### Table of substitution energy and maximum gap near the Fermi level for bismuth-doped crystals

For 18 bismuth-doped crystals, the substitution energy and maximum gap near the Fermi level were calculated with r2SCAN using VASP, and the results are collected in the table below.

```
crystal,crystal structure,defect,substitution energy (eV),max. gap near the Fermi level (eV)
Ca3GeO,Imma,"Bi-doped, cell of 30 atoms",-0.08,0.37
Sn4Se3S5,R3m,"Bi-doped, cell of 24 atoms",1.17,0.61
Si2Sn,I-4m2,"Bi-doped, cell of 30 atoms",1.28,0.42
MgSnAsP,I2_12_12_1,"Bi-doped, cell of 32 atoms",1.35,0.41
Si5Ge7,C2,"Bi-doped, cell of 36 atoms",1.65,0.68
CdTe,P3_121,"Bi-doped, cell of 24 atoms",1.84,0.33
SiGe,wurtzite,"Bi-doped, cell of 36 atoms",1.85,0.35
TaCu3Te4,P-43m,"Bi-doped, cell of 32 atoms",1.93,1.05
Cu2ZnSnS4,I-4,"Bi-doped, cell of 40 atoms",3.33,0.27
SiGe3Sn2N8,Pm,"Bi-doped, cell of 28 atoms",3.43,0.65
ZrGeO4,P4/nbm,"Bi-doped, cell of 24 atoms",3.90,2.27
ZnS,zinc blende,"Bi-doped, cell of 32 atoms",4.20,1.69
Si3Ge3N8,Imm2,"Bi-doped, cell of 28 atoms",5.14,0.89
MgVO3,Cmcm,"Bi-doped, cell of 40 atoms",5.18,0.99
SrCaTi2O6,I-42m,"Bi-doped, cell of 40 atoms",5.95,2.78
SrO,rock salt,"Bi-doped, cell of 32 atoms",6.21,3.38
SiC,P6_3mc,"Bi-doped, cell of 32 atoms",7.02,1.58
LiNbO3,R3c,"Bi-doped, cell of 40 atoms",7.63,2.46
```

In terms of substitution energy, the extremes are Bi-doped LiNbO3 (7.63 eV) and Bi-doped Ca3GeO (-0.08 eV). Crystals with a larger maximum gap near the Fermi level generally have a higher substitution energy as well, although the trend is not without exceptions. Compare Bi-doped Sn4Se3S5 with Bi-doped Cu2ZnSnS4: the former has the larger maximum gap near the Fermi level, at 0.61 eV against 0.27 eV, but its substitution energy of 1.17 eV is lower than the 3.33 eV of Bi-doped Cu2ZnSnS4. Bi-doped Si2Sn and Bi-doped CdTe provide a further counter-example. The maximum gap near the Fermi level is larger for Bi-doped Si2Sn than for Bi-doped CdTe, at 0.42 eV and 0.33 eV respectively, whereas the substitution energy of Bi-doped Si2Sn (1.28 eV) is lower than that of Bi-doped CdTe (1.84 eV).